**Point defects in crystals that contain vanadium, calculated gap between filled and empty levels and maximum atomic spin moment**

We calculated gap between filled and empty levels and maximum atomic spin moment for 9 point defects in crystals that contain vanadium with r2SCAN, using the unnamed plane-wave code. The table gives the results. The crystal structures were relaxed beforehand with PBE.

| crystal | crystal structure | defect | gap between filled and empty levels (eV) | max. spin moment of an atom (μB) |
|---|---|---|---|---|
| V2Mn2O7 | C2/m | V vacancy, cell of 32 atoms | 0.98 | 4.096 |
| TiVP4O14 | P1 | V-on-P antisite (site 2 of 4), cell of 40 atoms | 0.77 | 0.812 |
| V2MoO8 | – | Hf-doped, sheet, cell of 33 atoms | 1.34 | 0.772 |
| Sr2VGaO6 | Fm-3m | Cl-doped, cell of 40 atoms | 0.53 | 0.762 |
| BiVO4 | Pbcn | O vacancy (2-fold site), cell of 47 atoms | 0.40 | 0.711 |
| V2ZnO6 | C2 | H interstitial, cell of 37 atoms | 0.68 | 0.687 |
| NbVZnCdO7 | P1 | Al-doped, cell of 44 atoms | 0.58 | 0.682 |
| Sr2ScVO6 | I4/m | Sc-on-Sr antisite, cell of 30 atoms | 0.00 | 0.561 |
| VCoSi | half-Heusler | V-on-Si antisite, cell of 24 atoms | 0.00 | 0.512 |

The maximum atomic spin moment is largest for the V vacancy in V2Mn2O7, at 4.096 μB, and smallest for the V-on-Si antisite in VCoSi, at 0.512 μB. The maximum atomic spin moment and the gap between filled and empty levels largely follow each other: a larger maximum atomic spin moment usually comes with a larger gap between filled and empty levels. Cl-doped Sr2VGaO6 departs from this. Its maximum atomic spin moment is larger than that of the H interstitial in V2ZnO6 (0.762 μB against 0.687 μB), yet its gap between filled and empty levels is smaller (0.53 eV against 0.68 eV). The maximum atomic spin moment of Hf-doped V2MoO8 (0.772 μB) is close to that of Cl-doped Sr2VGaO6 (0.762 μB), yet their gap between filled and empty levels differs clearly, 1.34 eV against 0.53 eV.